The following table gives calculated values for the effective electron mass and mean nearest-neighbour distance of 13 crystals that contain boron. All values come from PBE+D3(BJ) calculations performed in VASP 6.6.1.

```
crystal               electron mass (mₑ)  mean nearest-neighbour distance (Å)
AlB7As8 (P-6m2)                     0.38                               1.9830
B2PN (C2/m)                         0.23                               1.5580
MgB2Br8 (P-3m1)                     0.58                               2.0780
Hg3B2O6 (R-3c)                      1.48                               1.5684
AlB5N6 (P-6m2)                      0.70                               1.5259
AlBN2 (P-4m2)                       0.42                               1.6919
AlBN2 (P-3m1)                       0.85                               1.6559
Al3B5N8 (Pm)                        1.16                               1.5277
InB3N4 (P-43m)                      0.90                               1.7077
AlB5As3N3 (C2)                      0.54                               1.6347
Al2B4AsN5 (Amm2)                    0.40                               1.4946
Al4B4SbAs3N4 (P-6m2)                0.22                               1.8984
B6PN5 (P-6m2)                       0.10                               1.5315
```

The mean nearest-neighbour distance is largest for MgB2Br8, with 2.0780 Å, and smallest for Al2B4AsN5, with 1.4946 Å. Within this set, the effective electron mass does not follow the mean nearest-neighbour distance in any recognizable way. A similar mean nearest-neighbour distance does not imply a similar effective electron mass: AlB5N6 and B6PN5 have mean nearest-neighbour distances of 1.5259 Å and 1.5315 Å but effective electron masses of 0.70 mₑ and 0.10 mₑ.